Using the unnamed code at the PBEsol level, we calculated the c-axis product of resistivity and mean free path, c-axis phonon-limited resistivity at 300 K and volume per atom of 6 crystals that contain strontium. The table summarizes the results.

```
crystal            c-axis product of resistivity and mean free path (×10⁻¹⁶ Ω m²)  c-axis phonon-limited resistivity at 300 K (μΩ cm)  volume per atom (Å³)
SrGa2 (P6/mmm)                                                              33.20                                               56.98                 25.01
SrSi2 (CdI2 type)                                                           39.85                                               34.33                 22.72
SrAg2Ge2 (I4/mmm)                                                           10.73                                                8.16                 20.85
SrCuPdGe2 (I-4m2)                                                           10.86                                               17.99                 18.76
SrNiGe3 (I4mm)                                                              20.32                                               24.83                 18.58
SrGa2Pt3 (P6/mmm)                                                            7.18                                                4.24                 18.06
```

Crystals with a larger volume per atom tend to have a higher c-axis phonon-limited resistivity at 300 K as well. The trend does not hold for SrAg2Ge2 and SrNiGe3. Although the volume per atom of SrAg2Ge2 is larger (20.85 Å³ versus 18.58 Å³), its c-axis phonon-limited resistivity at 300 K, 8.16 μΩ cm, is lower than that of SrNiGe3, 24.83 μΩ cm.

At the extremes of volume per atom lie SrGa2, with 25.01 Å³, and SrGa2Pt3, with 18.06 Å³. A mean volume per atom of 19.40 Å³ is found for the 3 crystals that contain germanium, against 21.93 Å³ for all others.